Crystals of four elements: elastic constant C11, Poisson's ratio and longitudinal speed of sound

The table below gives calculated values of the elastic constant C11, Poisson's ratio and longitudinal speed of sound for 12 crystals of four elements. All calculations used MACE-MPA-0 as implemented in MACE 0.3.16.

| crystal | structure | C11 (GPa) | Poisson's ratio | longitudinal speed of sound (km/s) |
|---|---|---|---|---|
| Sr2HfGeO6 | Fm-3m | 297.74 | 0.248 | 6.59 |
| Li2ZrMoO6 | R3 | 171.93 | 0.258 | 6.31 |
| LuYAl2O6 | P-3m1 | 241.60 | 0.288 | 6.97 |
| Sc2AlInO6 | R3 | 304.67 | 0.296 | 7.71 |
| AlGaIn2Sb4 | R3m | 76.52 | 0.299 | 3.73 |
| KGdCo2O6 | P4/mmm | 200.83 | 0.305 | 6.14 |
| ScGa2BiO6 | R3 | 247.94 | 0.312 | 5.51 |
| Sc2SnPbO6 | R-3 | 233.89 | 0.312 | 5.89 |
| ZrNiPtSi2 | I-4m2 | 235.97 | 0.317 | 5.56 |
| In2CdGeAs4 | I-42m | 71.14 | 0.329 | 3.87 |
| KRu2BiO6 | P4/mmm | 210.05 | 0.341 | 5.74 |
| GaIn3Cd2O8 | R-3m | 210.03 | 0.342 | 5.41 |

GaIn3Cd2O8 shows the highest Poisson's ratio in the set, 0.342, and Sr2HfGeO6 the lowest, 0.248. With few exceptions, the longitudinal speed of sound is lower where the Poisson's ratio is higher. Exceptions do occur. KRu2BiO6 has a higher Poisson's ratio than AlGaIn2Sb4 (0.341 against 0.299), yet its longitudinal speed of sound is higher (5.74 km/s against 3.73 km/s). Similar Poisson's ratios do not guarantee similar longitudinal speeds of sound: Sc2AlInO6 and AlGaIn2Sb4 have Poisson's ratios of 0.296 and 0.299 but longitudinal speeds of sound of 7.71 km/s and 3.73 km/s.